For 9 crystals that contain molybdenum, the formation energy and density were calculated with BEEF-vdW using VASP. The results are collected in the following table. The mean atomic mass listed in the table is not a result of the calculations but follows directly from the chemical formula.

| crystal | structure | mean atomic mass (u) | formation energy (eV/atom) | density (g/cm³) |
|---|---|---|---|---|
| WMo2Te4Se2 | P3m1 | 116 | -0.2918 | 7.421 |
| TaMo2Te4Se2 | P3m1 | 116 | -0.4080 | 7.261 |
| MoAs | NiAs type | 85 | -0.1453 | 8.622 |
| VMo | CsCl type | 73 | -0.1204 | 8.386 |
| VMoGe4 | Cmme | 73 | -0.0901 | 7.976 |
| VMoSiGe3 | Cm | 65 | -0.1504 | 7.420 |
| MoP | NiAs type | 63 | -0.5889 | 7.239 |
| MoN | P6_3mc | 55 | -0.3445 | 8.940 |
| VMoSi4 | Cmme | 43 | -0.4355 | 5.454 |

Crystals with a higher density tend to have a higher formation energy as well, although the relation is not strict. One departure from the trend concerns MoN and VMoGe4. With a density of 8.940 g/cm³, MoN lies above VMoGe4 at 7.976 g/cm³, but its formation energy, -0.3445 eV/atom, is lower than that of VMoGe4, -0.0901 eV/atom. The formation energy ranges from -0.5889 eV/atom for MoP to -0.0901 eV/atom for VMoGe4.